## Calculated maximum shift of a host atom and gap between filled and empty levels of sulfur interstitials

Calculated values of maximum shift of a host atom and gap between filled and empty levels are given below for 8 sulfur interstitials. All were obtained with PBEsol using the unnamed code.

| crystal | crystal structure | defect | max. shift of a host atom (Å) | gap between filled and empty levels (eV) |
|---|---|---|---|---|
| Zn6TeSeS4 | P3m1 | S interstitial, cell of 37 atoms | 0.923 | 0.74 |
| Zn3TeSeS | P3m1 | S interstitial, cell of 37 atoms | 0.935 | 0.25 |
| Sn3Pb3Se5S | P3m1 | S interstitial, cell of 37 atoms | 0.988 | 0.00 |
| MgZnCd2TeS3 | Pm | S interstitial, cell of 33 atoms | 0.997 | 0.88 |
| Ge3Sn3Te5S | P1 | S interstitial, cell of 25 atoms | 1.075 | 0.07 |
| MgZn2CdS4 | P3m1 | S interstitial, +1.5% biaxial strain in the (0001) plane, cell of 33 atoms | 1.173 | 1.13 |
| ZnGa2S4 | I-4 | S interstitial, cell of 36 atoms | 1.212 | 1.81 |
| ZnS | R3m | S interstitial, cell of 31 atoms | 1.276 | 1.28 |

Crystals with a larger gap between filled and empty levels tend to have a larger maximum shift of a host atom as well. An exception is formed by the S interstitial in Zn6TeSeS4 and the S interstitial in Sn3Pb3Se5S: the gap between filled and empty levels of the S interstitial in Zn6TeSeS4 (0.74 eV) is larger than that of the S interstitial in Sn3Pb3Se5S (0.00 eV), yet its maximum shift of a host atom (0.923 Å) is smaller than that of the S interstitial in Sn3Pb3Se5S (0.988 Å). A mean maximum shift of a host atom of 0.949 Å is found for the 3 crystals that contain selenium, compared with 1.147 Å for the remainder.